### Band gap, electron affinity and ionisation energy for a set of films with (11-20) faces that contain iodine

The table below lists band gap, electron affinity and ionisation energy for 16 films with (11-20) faces that contain iodine, all calculated at the PBE level with VASP.

| crystal | crystal structure | film | band gap (eV) | electron affinity (eV) | ionisation energy (eV) |
|---|---|---|---|---|---|
| Cs2RbKI4(11-20) | – | 11 Å, K at the surface | 3.4 | 1.85 | 5.28 |
| CsRbICl(11-20) | R3m | 10.2 Å | 3.5 | 1.63 | 5.15 |
| Li2ICl(11-20) | R-3m | 8.0 Å | 3.9 | 2.08 | 6.02 |
| AgBiAsI(11-20) | P3m1 | 4.3 Å | 1.2 | 3.72 | 4.91 |
| Na3ICl2(11-20) | P-3m1 | 8.5 Å | 3.4 | 2.29 | 5.65 |
| CuAuI2(11-20) | P3m1 | 8.9 Å | 1.9 | 3.37 | 5.26 |
| Cs2IF(11-20) | R-3m | 7.2 Å | 3.2 | 1.68 | 4.92 |
| Cs2RbTlI4(11-20) | – | 11 Å, Tl at the surface | 3.5 | 1.84 | 5.33 |
| Sr2H3I(11-20) | P-3m1 | 6.4 Å | 2.7 | 1.29 | 3.94 |
| LiGaAsI(11-20) | R3m | 8.3 Å | 1.4 | 3.72 | 5.08 |
| CsRbI2(11-20) | R-3m | 13.5 Å | 3.4 | 1.78 | 5.14 |
| NaCaLaI6(11-20) | P312 | 15.9 Å | 2.5 | 3.88 | 6.41 |
| Cs2RbNaI4(11-20) | – | 11 Å, Na at the surface | 3.4 | 2.04 | 5.39 |
| Li4IN(11-20) | R-3m | 3.9 Å | 1.4 | 2.14 | 3.51 |
| CdHgAsI(11-20) | R3m | 9.2 Å | 1.2 | 4.13 | 5.29 |
| MnCdPI(11-20) | P3m1 | 3.9 Å | 0.5 | 4.08 | 4.53 |

With some exceptions, the crystals whose electron affinity is larger show a smaller band gap. For Li2ICl(11-20) and Sr2H3I(11-20), things go the other way: Li2ICl(11-20) leads in electron affinity with 2.08 eV against 1.29 eV, but its band gap is larger, at 3.9 eV compared with 2.7 eV.